## A comparison of Poisson's ratio, mean nearest-neighbour distance and maximum zone-centre phonon frequency without LO shift among crystals that contain gallium

Using MACE-MPA-0+D3(BJ) calculations run in MACE 0.3.16, the Poisson's ratio, mean nearest-neighbour distance and maximum zone-centre phonon frequency without LO shift were determined for 11 crystals that contain gallium. The results are shown below. The mean atomic mass given in the table is not a calculated result but follows directly from the chemical formula.

```
crystal	structure	mean atomic mass (u)	Poisson's ratio	mean nearest-neighbour distance (Å)	max. phonon at Γ, no LO shift (cm⁻¹)
AlGaCu2O4	P-3m1	36.0	0.324	1.89	747.94
Y2GaInO6	P-6m2	45.8	0.326	2.07	700.46
Ga2InCuO4	P-6m2	47.7	0.312	1.98	688.63
Lu2GaInO6	P-6m2	63.0	0.322	2.06	677.85
AlGa2InO6	R3	37.7	0.307	1.94	662.98
AlGaIn2O6	R3	42.2	0.291	1.96	646.01
Y2Sc3GaN6	Cm	38.9	0.237	2.21	636.14
Ga4SbAsP2	P-42m	67.2	0.279	2.42	341.97
GaIn3Se3S	P3m1	85.4	0.272	2.59	281.27
Ga2TeSe	R3m	86.5	0.259	2.50	264.20
GaInSb2	P3m1	107.0	0.307	2.70	203.59
```

Sorting the crystals by maximum zone-centre phonon frequency without LO shift reveals a general tendency for the mean nearest-neighbour distance to be smaller where the maximum zone-centre phonon frequency without LO shift is higher. A counterexample is provided by Y2GaInO6, whose maximum zone-centre phonon frequency without LO shift of 700.46 cm⁻¹ is higher than the 662.98 cm⁻¹ of AlGa2InO6, while its mean nearest-neighbour distance of 2.07 Å is larger than that of AlGa2InO6, which is 1.94 Å. The same kind of departure appears for Lu2GaInO6 and AlGaIn2O6. The maximum zone-centre phonon frequency without LO shift is higher for Lu2GaInO6 than for AlGaIn2O6 (677.85 cm⁻¹ and 646.01 cm⁻¹), and yet the mean nearest-neighbour distance of Lu2GaInO6 is larger (2.06 Å, compared with 1.96 Å). Of the crystals listed, AlGaCu2O4 has the highest maximum zone-centre phonon frequency without LO shift (747.94 cm⁻¹), while the lowest maximum zone-centre phonon frequency without LO shift belongs to GaInSb2 (203.59 cm⁻¹). These calculations do not settle whether every crystal listed can be made, and some of them have so far existed only on paper.